Listed below are 7 crystals that contain yttrium with their band gap, effective electron mass, formation energy and effective hole mass, as obtained from PBEsol calculations in VASP 6.6.1.

| crystal | structure | band gap (eV) | electron mass (mₑ) | formation energy (eV/atom) | hole mass (mₑ) |
|---|---|---|---|---|---|
| BaY2HfO6 | R32 | 2.53 | 0.483 | -3.24 | 1.60 |
| Y2Sc5InN8 | Pm | 0.31 | 0.228 | -1.71 | 0.43 |
| YAl2GaN4 | P-42m | 1.82 | 0.234 | -1.13 | 1.60 |
| LaYH2O4 | Pm | 3.86 | 0.539 | -2.71 | 2.21 |
| Y6AlInN8 | P-42m | 0.63 | 0.277 | -1.29 | 1.55 |
| YMgGaSnN4 | Pm | 0.80 | 0.171 | -0.71 | 2.40 |
| Y5GaN6 | Amm2 | 0.75 | 0.303 | -1.45 | 0.35 |

Among the listed crystals, the band gap of LaYH2O4 is largest and that of Y2Sc5InN8 is smallest, with 3.86 eV and 0.31 eV respectively. For most crystals in the table, a larger band gap is accompanied by a larger effective hole mass. One deviation is found for BaY2HfO6 and YMgGaSnN4. The band gap is 2.53 eV for BaY2HfO6 and 0.80 eV for YMgGaSnN4, while the effective hole mass is 1.60 mₑ and 2.40 mₑ, so the effective hole mass of BaY2HfO6 is smaller despite its larger band gap.